Computed longitudinal speed of sound, estimated Vickers hardness and bulk modulus for crystals of three elements

Calculations with PBE, performed in the unnamed code, provide the longitudinal speed of sound, estimated Vickers hardness and bulk modulus of the 6 crystals of three elements shown below.

```json
[
  {"crystal": "AlInAs2 (P-4m2)", "longitudinal speed of sound (km/s)": 4.7, "estimated Vickers hardness (GPa)": 5, "bulk modulus (GPa)": 57},
  {"crystal": "GaInAs2 (Amm2)", "longitudinal speed of sound (km/s)": 4.3, "estimated Vickers hardness (GPa)": 5, "bulk modulus (GPa)": 53},
  {"crystal": "B3P2N (Cmc2_1)", "longitudinal speed of sound (km/s)": 12.2, "estimated Vickers hardness (GPa)": 29, "bulk modulus (GPa)": 203},
  {"crystal": "GaAlN2 (P3m1)", "longitudinal speed of sound (km/s)": 8.5, "estimated Vickers hardness (GPa)": 17, "bulk modulus (GPa)": 184},
  {"crystal": "AlIn2N3 (Cmc2_1)", "longitudinal speed of sound (km/s)": 6.3, "estimated Vickers hardness (GPa)": 10, "bulk modulus (GPa)": 142},
  {"crystal": "SiGe5N8 (I-4)", "longitudinal speed of sound (km/s)": 8.0, "estimated Vickers hardness (GPa)": 16, "bulk modulus (GPa)": 193}
]
```

In most cases, a crystal with a higher longitudinal speed of sound than another also has the higher bulk modulus of the two. The tendency does not hold for GaAlN2 and SiGe5N8: GaAlN2 has the higher longitudinal speed of sound of the two, 8.5 km/s against 8.0 km/s, but its bulk modulus, 184 GPa, is lower than that of SiGe5N8, 193 GPa. For the 3 crystals that contain indium, the mean bulk modulus comes to 84 GPa, whereas the other crystals average 193 GPa. At 203 GPa, B3P2N has the highest bulk modulus in the table, and GaInAs2, at 53 GPa, has the lowest.